### Table of degree of spin polarisation near the Fermi level, maximum atomic spin moment and formation energy for crystals of space group C2/m

For 8 crystals of space group C2/m, the degree of spin polarisation near the Fermi level, maximum atomic spin moment and formation energy were calculated with PBE. The program used was GPAW 26.7.0. The table below shows the results.

| crystal | degree of spin polarisation (%) | max. spin moment of an atom (μB) | formation energy (eV/atom) |
|---|---|---|---|
| La2AlRuO6 | 94 | 0.716 | -2.644 |
| MnFeB8 | 24 | 0.525 | -0.204 |
| Hf4CoCu | 7 | 0.820 | -0.187 |
| NbMnGe4 | 10 | 1.825 | -0.099 |
| MnCoNi6 | 62 | 3.154 | -0.032 |
| Fe5Ni2 | 43 | 2.650 | 0.018 |
| Co2Ir | 27 | 1.730 | 0.049 |
| Co2Pd | 73 | 1.862 | 0.081 |

Co2Pd has the highest formation energy, 0.081 eV/atom. La2AlRuO6 has the lowest, -2.644 eV/atom. As a rule of thumb for this table, the higher the formation energy, the larger the maximum atomic spin moment. Not every pair of crystals follows it. The tendency does not hold for Co2Ir and MnCoNi6. For Co2Ir, the formation energy is 0.049 eV/atom and the maximum atomic spin moment is 1.730 μB. For MnCoNi6, they are -0.032 eV/atom and 3.154 μB. So Co2Ir has the higher formation energy but the smaller maximum atomic spin moment.